### A table of crystals that contain carbon with their formation energy and volume per atom

Below are 11 crystals that contain carbon. Their formation energy and volume per atom come from PET-OMat-S calculations carried out in UPET.

\begin{tabular}{lrrr}
\hline
crystal & structure & formation energy (eV/atom) & volume per atom (Å³) \\
\hline
SiGe2C3 & Cm & 0.4351 & 13.822 \\
Si6Ge2SnC3 & Cm & 0.3523 & 16.744 \\
Os2B3C & Pmn2\_1 & 0.1891 & 9.161 \\
CaV2C2 & P4mm & -0.1658 & 16.055 \\
TaNb2W5C6 & Pm & -0.1781 & 11.810 \\
Hf3Al2W3C4 & P3m1 & -0.4894 & 13.570 \\
HfVSiC & R3m & -0.5232 & 13.628 \\
YNi2B2C & I4/mmm & -0.5380 & 10.859 \\
TaNb2C3 & C2/c & -0.5643 & 11.367 \\
Ta4NbVC4 & C2/m & -0.5876 & 12.527 \\
Ti4Sn2CN & P-3m1 & -0.9429 & 14.819 \\
\hline
\end{tabular}

The volume per atom ranges from 9.161 Å³ for Os2B3C to 16.744 Å³ for Si6Ge2SnC3. The formation energy and the volume per atom vary here without a clear connection. Of the crystals listed, 3 contain silicon. Their mean volume per atom is 14.731 Å³, compared with 12.521 Å³ for the others.